**Results for crystals of three elements: elastic constant C11, formation energy and elastic constant C13**

For 6 crystals of three elements, the elastic constant C11, formation energy and elastic constant C13 were calculated with PBEsol using GPAW. The results are tabulated below.

<table>
<tr><th>crystal</th><th>C11 (GPa)</th><th>formation energy (eV/atom)</th><th>C13 (GPa)</th></tr>
<tr><td>ScTaO4 (I4_1md)</td><td>447.0</td><td>-3.221</td><td>144</td></tr>
<tr><td>B2PN (R3m)</td><td>442.9</td><td>-0.334</td><td>82</td></tr>
<tr><td>SrHfS3 (P3m1)</td><td>114.2</td><td>-1.650</td><td>50</td></tr>
<tr><td>MgPbS2 (P4/mmm)</td><td>113.4</td><td>-0.868</td><td>21</td></tr>
<tr><td>MgHg2S3 (P3m1)</td><td>87.6</td><td>-0.617</td><td>42</td></tr>
<tr><td>Cd2PI (P3m1)</td><td>67.6</td><td>-0.263</td><td>10</td></tr>
</table>

Cd2PI came out with the highest formation energy (-0.263 eV/atom), while ScTaO4 had the lowest formation energy (-3.221 eV/atom). The table showed a tendency for the formation energy to be lower in crystals whose elastic constant C11 was higher.

B2PN and MgPbS2 were one exception. Although B2PN had the higher elastic constant C11 (442.9 GPa, against 113.4 GPa for MgPbS2), its formation energy of -0.334 eV/atom was higher than the -0.868 eV/atom of MgPbS2. Similar elastic constant C11 did not mean similar formation energy here. For ScTaO4 and B2PN the elastic constant C11 was 447.0 GPa and 442.9 GPa, while the formation energy was -3.221 eV/atom and -0.334 eV/atom.